Table of maximum atomic spin moment, mean nearest-neighbour distance, formation energy and degree of spin polarisation near the Fermi level for crystals that contain palladium

We calculated the maximum atomic spin moment, mean nearest-neighbour distance, formation energy and degree of spin polarisation near the Fermi level of 7 crystals that contain palladium. The method was PBE. The program was VASP. The results are collected in the table below.

| crystal | structure | max. spin moment of an atom (μB) | mean nearest-neighbour distance (Å) | formation energy (eV/atom) | degree of spin polarisation (%) |
|---|---|---|---|---|---|
| Co4Pd | Immm | 1.8 | 2.4404 | 0.05 | 74 |
| Ni3Pd | Fm-3m | 0.7 | 2.5131 | 0.12 | 68 |
| MnFePd2 | Pmmm | 3.8 | 2.6941 | -0.09 | 65 |
| FeNi4Pd2Pt | P4mm | 3.0 | 2.5417 | -0.05 | 61 |
| FePd3 | Pmmn | 3.3 | 2.7258 | -0.09 | 50 |
| FeNiPdRh | Pmmm | 3.1 | 2.6183 | -0.04 | 18 |
| Hf2CoPd3Si4 | C222 | 0.7 | 2.4468 | -0.69 | 7 |

There is a tendency in the table. Crystals with a higher formation energy generally show a higher degree of spin polarisation near the Fermi level. It holds for most crystals, but not necessarily for all. Here is one exception. The formation energy of FeNiPdRh is -0.04 eV/atom, and that of MnFePd2 is -0.09 eV/atom. So FeNiPdRh has the higher formation energy. But the degree of spin polarisation near the Fermi level of FeNiPdRh is lower: 18 %, compared with 65 % for MnFePd2. Which crystal has the highest degree of spin polarisation near the Fermi level? The answer is Co4Pd, with 74 %. The lowest degree of spin polarisation near the Fermi level is found for Hf2CoPd3Si4, with 7 %.